Using VASP and PBEsol, we calculated the ionisation energy and surface energy of 9 films with (10-10) faces, and the table that follows lists them for each crystal.

```
crystal           crystal structure    film  ionisation energy (eV)  surface energy (J/m²)
GaP(10-10)                 wurtzite  10.0 Å                    5.23                   0.75
LiAgF2(10-10)                  R-3m   4.3 Å                    4.88                   0.72
Mg6Te5Se(10-10)               P-3m1   7.1 Å                    4.22                   0.67
GaInCu2O4(10-10)              P-3m1  13.6 Å                    5.09                   0.56
LiAuF6(10-10)                   R-3   5.8 Å                    8.28                   0.54
ZnS(10-10)                 wurtzite   9.8 Å                    5.95                   0.47
CdTe(10-10)                  P3_121  17.0 Å                    4.83                   0.45
LiSbTe2(10-10)                P-3m1   7.4 Å                    5.02                   0.31
CdSe(10-10)                wurtzite   3.7 Å                    5.61                   0.27
```

The surface energy ranges from 0.27 J/m² for CdSe(10-10) up to 0.75 J/m² for GaP(10-10). For this set of crystals, the surface energy neither rises nor falls in any recognisable way with the ionisation energy. Although the ionisation energy of LiAgF2(10-10) (4.88 eV) is close to that of CdTe(10-10) (4.83 eV), the surface energy is 0.72 J/m² for LiAgF2(10-10) and 0.45 J/m² for CdTe(10-10).